## Debye temperature, volume per atom and Poisson's ratio of crystals that contain magnesium

All of the numbers in the following table come from calculations with MACE-MPA-0, run in MACE. They give the Debye temperature, volume per atom and Poisson's ratio of 16 crystals that contain magnesium.

```
crystal       structure  elastic Debye temperature (K)  volume per atom (Å³)  Poisson's ratio
YMgGe              Cmcm                          359.6                22.515           0.2134
Mg8ZnCdO10         C2/m                          701.3                10.133           0.2401
SrMgO2             Pnma                          463.6                14.294           0.2420
MgHfAl2O6        P4/mmm                          687.2                 9.714           0.2513
Mg5HgO6            P2/m                          546.7                10.514           0.2804
LiMgGa2            P2/m                          279.6                17.517           0.2854
Mg4HfSnO8          C2/m                          526.5                12.011           0.2875
MgZnAl4S8         F-43m                          469.9                18.741           0.3056
MgCo2O4            Pmmn                          573.2                10.033           0.3100
MgZn2CoF8           P-1                          453.9                12.088           0.3118
Mg2ZnHgTe2S2       Fmm2                          203.1                28.632           0.3251
Mg2Zn2SiSnO8       Imm2                          515.0                10.994           0.3348
MgNi5Te6          P-31m                          230.3                19.896           0.3538
MgHgC2O6            R-3                          342.8                11.046           0.3734
Mg2CdCu3O6           Cm                          316.1                12.646           0.3974
Mg2GaIn2Hg           Pm                          112.8                23.019           0.4256
```

Of all the crystals listed, Mg2ZnHgTe2S2 has the largest volume per atom (28.632 Å³) and MgHfAl2O6 the smallest (9.714 Å³). As a rule of thumb for this table, a larger volume per atom mostly comes with a lower Debye temperature, even if not every pair of crystals follows it.

An exception can be found in MgZnAl4S8 and MgHgC2O6. With 18.741 Å³, MgZnAl4S8 has a larger volume per atom than MgHgC2O6 with 11.046 Å³, yet its Debye temperature (469.9 K) is higher than the Debye temperature of MgHgC2O6 (342.8 K). A second exception comes from YMgGe and LiMgGa2. Of the two, YMgGe has the larger volume per atom, 22.515 Å³ against 17.517 Å³, yet its Debye temperature of 359.6 K is higher than the 279.6 K of LiMgGa2. Among the crystals listed, 9 contain oxygen. Their volume per atom averages 11.265 Å³, compared with 20.344 Å³ for the others.